The table lists the calculated mean nearest-neighbour distance and density of 6 crystals that contain chlorine, obtained at the CHGNet 0.3.0 level with the chgnet package. The column of mean atomic masses derived from the formulas, not from the calculations.

```
crystal         structure  mean nearest-neighbour distance (Å)  density (g/cm³)  mean atomic mass (u)
CuCl             wurtzite                                 2.32              4.2                 49.50
RbCuCl3          P6_3/mmc                                 2.66              3.3                 51.07
AgCl            rock salt                                 2.80              5.4                 71.66
NaCl            rock salt                                 2.85              2.1                 29.22
CsGeCl3  cubic perovskite                                 2.90              3.4                 62.38
K3BrCl2             P-3m1                                 3.33              2.5                 44.68
```

- Crystals with a higher density mostly had a higher mean atomic mass as well.
- Not every pair followed this tendency. CuCl had the higher density (4.2 g/cm³ against 3.3 g/cm³ for RbCuCl3), yet its mean atomic mass was lower: 49.50 u against 51.07 u.
- The lower density of RbCuCl3 came entirely from how much room its atoms took up: 25.782 Å³ per atom, while CuCl needed only 19.702 Å³. That outweighed the heavier atoms of RbCuCl3, because density is mean atomic mass divided by volume per atom.
- No crystal in the table exceeded the density of AgCl, which came to 5.4 g/cm³, and none fell below the 2.1 g/cm³ of NaCl.